We calculated the densities for 15 crystals that contain beryllium with PBE in the unnamed plane-wave code. The results are given in the table. Only the mean atomic mass was independent of the calculations, being fixed by the formula of each crystal.

```
crystal     structure  mean atomic mass (u)  density (g/cm³)
BeBi            Fd-3m                 109.0             7.95
BeMo        rock salt                  52.5             7.11
BeCd        CsCl type                  60.7             6.74
Be2CdTe3       Cmc2_1                  85.5             5.37
BeTe             Pbca                  68.3             4.75
BeAs2     cubic Laves                  53.0             4.66
Be3TeSe2         I4mm                  52.1             4.36
ZnBe2O3          P3m1                  21.9             4.22
BeSe3         P-42_1m                  61.5             3.94
Be4Se3          P-43m                  39.0             3.75
Be3GeF2          R-3m                  22.9             3.33
ZnBe2O3        P6/mmm                  21.9             2.32
Be2Al5         P4/mmm                  21.8             2.30
NaBe            Fd-3m                  16.0             1.55
BeH2             Cmcm                   3.7             0.53
```

At one end of the range stood BeBi, with a density of 7.95 g/cm³, the highest density in the table. At the other end stood BeH2, with 0.53 g/cm³. As a rule, though not without exceptions, the crystals with the higher density were also those with the higher mean atomic mass. This did not hold for BeMo and BeTe. Although the density was higher for BeMo (7.11 g/cm³) than for BeTe (4.75 g/cm³), the mean atomic mass of BeMo (52.5 u) was lower than that of BeTe (68.3 u). Although the atoms of BeTe were heavier on average, BeTe had the lower density. This followed from the volume per atom, 23.87 Å³ for BeTe and 12.25 Å³ for BeMo. Density is mean atomic mass over volume per atom, and the difference in volume outweighed the difference in mass.

Calculations with PBE usually overestimate volumes slightly, which leads to densities that are slightly too low.